Volume per atom, shear modulus and elastic constant C11 in crystals that contain oxygen

Here are 16 crystals that contain oxygen, each with its volume per atom, shear modulus and elastic constant C11 as calculated by PBE. The calculations were run in GPAW 26.7.0.

\begin{tabular}{lrrrr}
\hline
crystal & structure & volume per atom (Å³) & shear modulus (GPa) & C11 (GPa) \\
\hline
HgO & rock salt & 14.97 & 12.2 & 118.97 \\
Ba2TiPbO6 & P4mm & 14.91 & 66.6 & 233.90 \\
Mg3ZnO4 & P3m1 & 12.27 & 46.3 & 186.89 \\
Ba2O3 & I4\_1md & 19.59 & 22.5 & 85.59 \\
TiO2 & fluorite & 9.42 & 83.5 & 595.10 \\
SrHfO3 & cubic perovskite & 14.36 & 98.4 & 343.73 \\
SiPbO3 & cubic perovskite & 10.56 & 116.9 & 272.12 \\
ZrHfO4 & P-4m2 & 11.38 & 48.3 & 351.63 \\
SrZrO3 & cubic perovskite & 14.45 & 91.0 & 313.90 \\
Mg2GeO4 & P-3m1 & 11.45 & 58.2 & 159.66 \\
CaTa2O6 & Fm-3m & 13.88 & 108.0 & 460.53 \\
BaNbO3 & cubic perovskite & 13.99 & 91.0 & 312.52 \\
Sr2Ta2O7 & Fd-3m & 14.07 & 96.2 & 256.74 \\
Ba2SrO3 & P-3m1 & 20.46 & 41.0 & 124.96 \\
CO2 & P4\_12\_12 & 7.79 & 133.3 & 326.00 \\
BaMoGeO6 & P312 & 14.96 & 34.5 & 191.95 \\
\hline
\end{tabular}

There is a general tendency in the table for a higher elastic constant C11 to go along with a higher shear modulus. Compare TiO2 and SiPbO3: the elastic constant C11 is higher for TiO2 (595.10 GPa, against 272.12 GPa), while the shear modulus is lower (83.5 GPa, against 116.9 GPa). Likewise, when ZrHfO4 is compared with Sr2Ta2O7, the elastic constant C11 is higher for ZrHfO4 (351.63 GPa, against 256.74 GPa for Sr2Ta2O7), but the shear modulus of ZrHfO4 is lower than that of Sr2Ta2O7, with 48.3 GPa against 96.2 GPa. No crystal here exceeds TiO2 in elastic constant C11, which reaches 595.10 GPa, and none falls below Ba2O3, at 85.59 GPa.